The band gap and density of 8 crystals of three elements were calculated with PBEsol in GPAW, and the results are collected in the following table. The mean atomic mass is not a result of the calculations but follows directly from the chemical formula.

| crystal | band gap (eV) | density (g/cm³) | mean atomic mass (u) |
|---|---|---|---|
| KClO4 (I4_1/a) | 5.5 | 2.546 | 23.1 |
| SrMg3O4 (Pm-3m) | 2.0 | 3.913 | 28.1 |
| RbMgF3 (P6_3/mmc) | 6.8 | 3.967 | 33.4 |
| ZrSiO4 (I4_1/amd) | 4.7 | 4.644 | 30.6 |
| TiV4Si3 (I4/mcm) | 0.0 | 5.319 | 42.0 |
| AlGaAg (R-3m) | 0.0 | 6.110 | 68.2 |
| V6NiSi (Pm-3) | 0.0 | 6.505 | 49.1 |
| YFe2Ge2 (I4/mmm) | 0.0 | 7.374 | 69.2 |

For SrMg3O4 and RbMgF3, the density is almost the same (3.913 g/cm³ versus 3.967 g/cm³), whereas the band gap differs clearly (2.0 eV versus 6.8 eV). Density and band gap are negatively correlated in this set: crystals whose density is higher mostly have a smaller band gap. Compared with KClO4, RbMgF3 combines a higher density (3.967 g/cm³ versus 2.546 g/cm³) with a larger band gap (6.8 eV versus 5.5 eV), contrary to the tendency stated above.